For 6 crystals of space group Pmmn that contain nitrogen, we calculated lattice parameter b and mean nearest-neighbour distance with SevenNet-0 as implemented in SevenNet 0.13.0, and the results are collected below. The formula alone gives the mean atomic mass, so that column does not depend on the calculations.

| crystal | b (Å) | mean atomic mass (u) | mean nearest-neighbour distance (Å) |
|---|---|---|---|
| Ti2CN | 4.308 | 30.44 | 2.13 |
| ZrTiN2 | 4.454 | 41.78 | 2.18 |
| ScInN2 | 4.638 | 46.95 | 2.27 |
| HfTiN2 | 4.403 | 63.59 | 2.17 |
| ZrHfN2 | 5.483 | 74.43 | 2.27 |
| Hf2CN | 4.586 | 95.75 | 2.28 |

There is a clear tendency in the table for a larger mean nearest-neighbour distance to come with a larger lattice parameter b. The tendency does not hold for Hf2CN and ZrHfN2. The mean nearest-neighbour distance is 2.28 Å for Hf2CN and 2.27 Å for ZrHfN2, while the lattice parameter b is 4.586 Å and 5.483 Å respectively, so the lattice parameter b of Hf2CN is smaller. Averaged over the 3 crystals that contain titanium, the lattice parameter b is 4.388 Å, compared with 4.902 Å for the rest.